The band gap and effective electron mass below were calculated for 7 crystals of space group P-4m2 that contain oxygen with r2SCAN, using VASP 6.6.1. All crystal structures had first been relaxed with PBE. Unlike the other columns, mean atomic mass is taken from the formula rather than calculated.

```
crystal	mean atomic mass (u)	band gap (eV)	electron mass (mₑ)
ZrGeO4	38.0	1.4	0.3
ZrTi3O8	30.2	2.4	0.7
LaTaO4	64.0	2.4	0.9
Lu2TaNbSi4O16	41.3	3.1	2.1
Zr2TiSiO8	32.2	2.6	0.5
Zr2TiGeO8	35.9	1.7	0.4
Zr2HfTiO8	44.7	2.6	1.4
```

The largest effective electron mass belongs to Lu2TaNbSi4O16 (2.1 mₑ), the smallest to ZrGeO4 (0.3 mₑ). As effective electron mass rises, band gap mostly rises too. Against this tendency, the effective electron mass of LaTaO4 exceeds that of Zr2TiSiO8 (0.9 mₑ against 0.5 mₑ), while its band gap is smaller: 2.4 eV against 2.6 eV.

Not all of these crystals are necessarily makeable, which these calculations cannot show. Some exist only on paper.